Outward shift of the neighbours and defect formation energy for a set of point defects in crystals that contain gallium

The table below lists the outward shift of the neighbours and defect formation energy of 10 point defects in crystals that contain gallium, as calculated with PET-OMat-S in UPET.

```
crystal	crystal structure	defect	mean outward shift of neighbours (Å)	defect formation energy (eV)
Ga2SeS	–	Ga-on-Se antisite, sheet, cell of 36 atoms	0.234	3.04
Al2GaN3	P-3m1	Al-on-N antisite (next to 6 Al), cell of 24 atoms	0.172	13.38
AlGa3Sb4	Pm	Al-on-Ga antisite (site 2 of 6), cell of 32 atoms	0.005	0.00
GaIn2SbAs2	P-3m1	As vacancy, −0.8% biaxial strain in the (0001) plane, cell of 23 atoms	-0.115	0.06
Al3GaSb2As2	Amm2	As-on-Al antisite (site 2 of 2), cell of 32 atoms	0.107	1.49
Ga7Sb2As4P	R3m	As-on-Ga antisite (site 5 of 7), cell of 42 atoms	0.115	1.73
Al3Ga3SbAs5	P3m1	As-on-Sb antisite, cell of 48 atoms	-0.122	-0.57
Eu2Al3Ga	R-3m	Ga-on-Al antisite, cell of 24 atoms	0.018	-0.16
AlGa3In2N6	P3m1	N vacancy (site 3 of 6), cell of 47 atoms	-0.020	2.17
Ga2InAs3	P3m1	In-on-Ga antisite (site 2 of 2), cell of 24 atoms	0.117	0.22
```

The defect formation energy and the outward shift of the neighbours are seen to rise together in most cases, so that crystals with a higher defect formation energy tend to show a larger outward shift of the neighbours. If the N vacancy in AlGa3In2N6 is compared with the In-on-Ga antisite in Ga2InAs3, the tendency is seen to be reversed. The defect formation energy of the N vacancy in AlGa3In2N6 (2.17 eV) is higher than that of the In-on-Ga antisite in Ga2InAs3 (0.22 eV), whereas its outward shift of the neighbours (-0.020 Å) is smaller than that of the In-on-Ga antisite in Ga2InAs3 (0.117 Å). The defects are neutral, and their energies are given for atoms exchanged with the pure elements.